Minimum direct gaps for crystals that contain lead

The following 10 crystals that contain lead are listed with their minimum direct gaps, as calculated in GPAW with LDA. The calculations use structures relaxed earlier with PBE. Mean atomic masses are taken from the formulas, not from the calculations.

```
crystal	mean atomic mass (u)	minimum direct gap (eV)
CdPbSeS (Cm)	108	1.40
TaPb2BiS6 (C2/m)	100	0.58
BaZn4Pb7S12 (Pm)	93	1.43
SnPbO2 (Imma)	89	1.65
CdPb2Cl6 (I4/mmm)	82	2.08
HfSnPb2O6 (P4/mmm)	81	2.32
ZrHfPb2O6 (P4/mmm)	78	2.24
ScTaPb2O6 (Pmm2)	74	2.65
SrPb2TeO6 (Fm-3m)	73	2.00
Li8GePbO8 (Amm2)	26	1.85
```

The minimum direct gap of ScTaPb2O6, 2.65 eV, is the largest in the table. That of TaPb2BiS6, 0.58 eV, is the smallest. Crystals with a larger minimum direct gap mostly have a lower mean atomic mass. Against the tendency: minimum direct gap 2.32 eV for HfSnPb2O6 and 1.85 eV for Li8GePbO8, mean atomic mass 81 u and 26 u. The mean atomic mass of HfSnPb2O6 is thus higher despite its larger minimum direct gap. The 3 crystals that contain sulfur have a mean minimum direct gap of 1.14 eV, the others one of 2.11 eV.